Point defects in crystals that contain vanadium: calculated change in volume per atom and maximum atomic spin moment

The following table summarizes the change in volume per atom and maximum atomic spin moment of 13 point defects in crystals that contain vanadium, as calculated with GPAW 26.7.0 at the PBE level.

| crystal | crystal structure | defect | change in volume (%) | max. spin moment of an atom (μB) |
|---|---|---|---|---|
| Sc3V3Tl2C2 | P-4m2 | 12.5% Au | -0.63 | 1.09 |
| KVCu2Se4 | Ama2 | 25% Co | -0.63 | 1.64 |
| VGe3 | Pm-3n | Al-doped, cell of 32 atoms | -0.40 | 1.49 |
| VB2 | P6/mmm | Fe-doped, cell of 24 atoms | -0.22 | 1.85 |
| V3Al | Pm-3n | Ga-doped, cell of 32 atoms | -0.14 | 0.26 |
| ScVSi2S2 | P4mm | Cr-doped, cell of 24 atoms | 0.39 | 2.20 |
| VCo2Sn | Heusler | Pb-doped, cell of 32 atoms | 0.68 | 1.06 |
| VSiC2 | P3m1 | Ga-doped, cell of 36 atoms | 1.16 | 0.69 |
| VWC2 | Pmm2 | 12.5% B | 1.28 | 0.13 |
| VAlO3 | R3c | Sn-doped, cell of 40 atoms | 1.78 | 1.93 |
| V3Ga | Pm-3n | 25% Hg | 2.56 | 0.00 |
| CaV2O6 | C2/m | 25% Mo | 2.90 | 0.36 |
| VF3 | R-3c | 12.5% Hf | 5.14 | 2.02 |

The maximum atomic spin moment does not vary in any systematic way with the change in volume per atom for these crystals. Among the crystals considered, Cr-doped ScVSi2S2 has the largest maximum atomic spin moment, at 2.20 μB, while the smallest maximum atomic spin moment, 0.00 μB, is obtained for V3Ga with 25% Hg.